I ran LDA calculations in GPAW 26.7.0 on 9 crystals of space group Cc that contain oxygen to get their minimum direct gaps. The table gives the results. Before these calculations I relaxed the structures with r2SCAN. The column with mean atomic mass is taken from the formula, not from any calculation.

| crystal | mean atomic mass (u) | minimum direct gap (eV) |
|---|---|---|
| PNO | 20.3 | 5.524 |
| MgZn3O4 | 35.6 | 1.308 |
| Mg2GeSnO6 | 33.6 | 2.194 |
| SbNO | 50.6 | 1.603 |
| AsNO | 35.0 | 3.199 |
| SiO2 | 20.0 | 5.534 |
| Na4SnO3 | 32.3 | 1.999 |
| Mg2TiGeO6 | 26.5 | 3.746 |
| Mg2HfGeO6 | 39.6 | 3.217 |

The largest minimum direct gap here belongs to SiO2, at 5.534 eV. At the other end is MgZn3O4, with 1.308 eV. As a rule, a larger minimum direct gap goes with a lower mean atomic mass in this table. Compare Mg2HfGeO6 with Na4SnO3: the first has the larger minimum direct gap (3.217 eV against 1.999 eV) and still the higher mean atomic mass (39.6 u against 32.3 u). In the series PNO 5.524 eV, AsNO 3.199 eV, SbNO 1.603 eV, where only one element changes down its group, the minimum direct gap decreases every time.